This exercise uses 6 crystals of space group I4/mmm. Their density and c-axis product of resistivity and mean free path come from calculations with r2SCAN+D3(BJ) in the unnamed code.

```
crystal  density (g/cm³)  c-axis product of resistivity and mean free path (×10⁻¹⁶ Ω m²)
V2Al               5.186                                                            42.0
V2Sn               7.938                                                            12.6
AgPd3             11.700                                                            10.0
AgAu3             16.948                                                             9.1
Cu2AgPt           13.185                                                             8.7
Cu2AgAu           12.686                                                             8.1
```

The c-axis product of resistivity and mean free path ranges from 8.1 ×10⁻¹⁶ Ω m² for Cu2AgAu to 42.0 ×10⁻¹⁶ Ω m² for V2Al. The c-axis product of resistivity and mean free path and the density mostly move in opposite ways. A crystal with a larger c-axis product of resistivity and mean free path usually has a lower density. Not every pair follows the trend. Take AgAu3 and Cu2AgAu, with a c-axis product of resistivity and mean free path of 9.1 ×10⁻¹⁶ Ω m² and 8.1 ×10⁻¹⁶ Ω m². The density values are 16.948 g/cm³ and 12.686 g/cm³. So the density of AgAu3 is higher, against the trend.